For 15 crystals that contain vanadium, I computed the densities of states near the Fermi level with VASP 6.6.1 at the SCAN level, and the results are collected in the following table. The crystal structures were relaxed beforehand with a different method, r2SCAN. Unlike the other columns, the mean atomic mass was not calculated but derived from the formula of each crystal.

| crystal | structure | DOS within 0.2 eV of the Fermi level (states/eV per atom) | mean atomic mass (u) |
|---|---|---|---|
| Ta2VMoC2 | P3m1 | 0.4 | 89 |
| HfV2 | cubic Laves | 2.2 | 93 |
| V3Pd | Pm-3n | 1.5 | 65 |
| VWGe4 | C2/m | 0.4 | 88 |
| Hf3VWC5 | R3m | 0.3 | 83 |
| V3CN2 | Immm | 0.7 | 32 |
| Ti2Ta2VC5 | R-3m | 0.3 | 57 |
| Ti2Ta2VN5 | P-6m2 | 0.5 | 58 |
| ZrV2 | cubic Laves | 2.0 | 64 |
| TiVN2 | R-3m | 0.5 | 32 |
| V3B2 | P4/mbm | 0.3 | 35 |
| VNi2 | Immm | 0.8 | 56 |
| Ta2VRu2N5 | P-6m2 | 0.6 | 69 |
| VWC2 | Pmm2 | 0.7 | 65 |
| V3W2C5 | I-4m2 | 0.6 | 58 |

Across this set, the density of states near the Fermi level gives no reliable indication of the mean atomic mass.